Mean nearest-neighbour distance and density of states near the Fermi level of elemental crystals

Here are 10 elemental crystals, each with its mean nearest-neighbour distance and density of states near the Fermi level as calculated with PW91 in SIESTA.

| crystal | mean nearest-neighbour distance (Å) | DOS within 0.2 eV of the Fermi level (states/eV per atom) |
|---|---|---|
| Si (I4_1/amd) | 2.520 | 0.36 |
| Cd (hcp) | 3.056 | 0.31 |
| Al (fcc) | 2.862 | 0.39 |
| Na (bcc) | 3.619 | 0.44 |
| In (bcc) | 3.323 | 0.50 |
| Ir (P6_3/mmc) | 2.745 | 1.08 |
| Mg (hcp) | 3.170 | 0.42 |
| Ni (hcp) | 2.488 | 2.04 |
| Bi (Pm-3m) | 3.285 | 0.56 |
| Na (fcc) | 3.727 | 0.44 |

By density of states near the Fermi level, Ni comes out on top with 2.04 states/eV per atom and Cd at the bottom with 0.31 states/eV per atom. The density of states near the Fermi level and the mean nearest-neighbour distance show no clear relation in this table.